For 17 films with (001) faces, the ionisation energy, electron affinity and minimum direct gap were calculated with r2SCAN, using VASP, and are listed below. The crystal structures were relaxed beforehand with PBEsol.

| crystal | crystal structure | film | ionisation energy (eV) | electron affinity (eV) | minimum direct gap (eV) |
|---|---|---|---|---|---|
| CoSbS(001) | P2_13 | 11.5 Å | 4.874 | 4.6 | 0.401 |
| RuSe2(001) | Pa-3 | 8.9 Å | 5.078 | 4.3 | 0.780 |
| SnTe2(001) | Pa-3 | 7.5 Å | 4.416 | 3.7 | 0.859 |
| Si3Ge(001) | P2/m | 13.4 Å, H-capped | 4.552 | 3.7 | 0.873 |
| CdSb(001) | Pbca | 4.3 Å | 4.570 | 3.4 | 1.408 |
| YbTe(001) | – | 12 Å, Yb at the surface | 4.982 | 3.2 | 1.752 |
| SiGe(001) | C2/m | 6.7 Å, H-capped | 5.176 | 3.5 | 1.820 |
| TiO2(001) | rutile | 7.4 Å | 5.948 | 4.0 | 2.028 |
| CaSe(001) | rock salt | 5.9 Å | 5.130 | 2.3 | 2.879 |
| HfTiO4(001) | C2/m | 12.9 Å | 7.018 | 3.4 | 3.673 |
| Zr3Hf2O10(001) | – | 8 Å, Hf at the surface | 5.574 | 1.8 | 3.798 |
| MgO(001) | rock salt | 4.2 Å | 5.517 | 1.5 | 4.012 |
| MgS(001) | – | 10 Å, Mg at the surface | 5.813 | 2.2 | 4.038 |
| HfO2(001) | I4_1/amd | 13.1 Å | 6.152 | 2.1 | 4.248 |
| BaCl2(001) | Pnma | 14.0 Å | 6.951 | 1.2 | 5.796 |
| KF(001) | rock salt | 5.3 Å | 6.313 | 0.4 | 5.938 |
| CO2(001) | P4_12_12 | 4.2 Å | 9.661 | 3.7 | 6.099 |

In most cases, a larger minimum direct gap goes with a higher ionisation energy. Compared with RuSe2(001), CdSb(001) has a larger minimum direct gap (1.408 eV against 0.780 eV) but an ionisation energy that is lower (4.570 eV against 5.078 eV). This pair runs against the tendency. Likewise, MgO(001) has a larger minimum direct gap than TiO2(001) (4.012 eV against 2.028 eV) and still shows a lower ionisation energy (5.517 eV against 5.948 eV). The 6 crystals that contain oxygen have a mean ionisation energy of 6.645 eV, the others a mean of 5.260 eV.